## Computed lattice parameter a and formation energy of crystals of space group P4mm that contain antimony

The table below lists 8 crystals of space group P4mm that contain antimony with their lattice parameter a and formation energy. All of these values come from r2SCAN calculations run in VASP.

| crystal | a (Å) | formation energy (eV/atom) |
|---|---|---|
| LaAg2SbSe2O2 | 4.0097 | -1.42 |
| InAg2SbO5 | 3.9806 | -0.85 |
| In2SbAs | 5.7418 | -0.05 |
| LaYCu2Sb4 | 4.3147 | -0.77 |
| Rb2Mg2SbP | 4.6870 | -0.73 |
| SrHfSb2S2 | 4.0657 | -1.15 |
| K2Mg2SbP | 4.6260 | -0.74 |
| Cs2Mg2SbP | 4.7221 | -0.73 |

The lattice parameter a is largest for In2SbAs (5.7418 Å) and smallest for InAg2SbO5 (3.9806 Å). As a rough pattern, crystals with a higher formation energy also tend to have a larger lattice parameter a, though not every pair follows it. Not every pair fits. For InAg2SbO5 the formation energy is -0.85 eV/atom and for LaAg2SbSe2O2 it is -1.42 eV/atom, so InAg2SbO5 is ahead there. Its lattice parameter a, however, is smaller: 3.9806 Å for InAg2SbO5, 4.0097 Å for LaAg2SbSe2O2. Going down a group gives a clean trend here: K2Mg2SbP 4.6260 Å, Rb2Mg2SbP 4.6870 Å, Cs2Mg2SbP 4.7221 Å. The lattice parameter a goes up each time.